### Table of density and mean nearest-neighbour distance for crystals of space group P6_3/mmc

Calculations with EAM in LAMMPS gave the density and mean nearest-neighbour distance of 8 crystals of space group P6_3/mmc, which are collected in this table.

```
crystal,density (g/cm³),mean nearest-neighbour distance (Å)
AgPb3,11.33,3.288
Mg,1.78,3.178
Zr3Al,5.59,3.148
Ag3Pt,13.40,2.808
Pt,21.38,2.754
Cu3Au,12.20,2.633
Cu,8.87,2.550
Ni2Mo,9.24,2.494
```

In this set of crystals, the mean nearest-neighbour distance gave no clear indication of the density. No crystal in the table had a density above that of Pt, which was 21.38 g/cm³, or below that of Mg, which was 1.78 g/cm³.